Table of band gaps: crystals that contain oxygen

Using the unnamed code and r2SCANh, the band gaps were calculated for 10 crystals that contain oxygen. The results are tabulated below. The geometries were taken from an earlier relaxation performed with PBEsol. The mean atomic mass is not a calculated result but follows directly from the chemical formula.

```
crystal	mean atomic mass (u)	band gap (eV)
Ce2CdSnO6 (R3)	60.7	1.5
MgZnO2 (R-3m)	30.4	4.3
LaIn2BiO6 (R32)	67.4	3.0
GeO2 (P3_221)	34.9	5.0
ScGaO3 (R3c)	32.5	5.5
SiO2 (Pbcn)	20.0	7.6
LaAl2BiO6 (R32)	49.8	3.9
Cu2O (Pn-3m)	47.7	1.7
GeO2 (Pbcn)	34.9	3.6
ScBiO3 (R-3c)	60.4	3.0
```

Of all entries, SiO2 shows the largest band gap (7.6 eV). At the other end stands Ce2CdSnO6, with 1.5 eV. Taken as a whole, the entries with a higher mean atomic mass show a smaller band gap in most cases. The trend does not hold for LaIn2BiO6 and Cu2O. Although the mean atomic mass of LaIn2BiO6 is higher (67.4 u compared with 47.7 u), its band gap of 3.0 eV is larger than the 1.7 eV of Cu2O.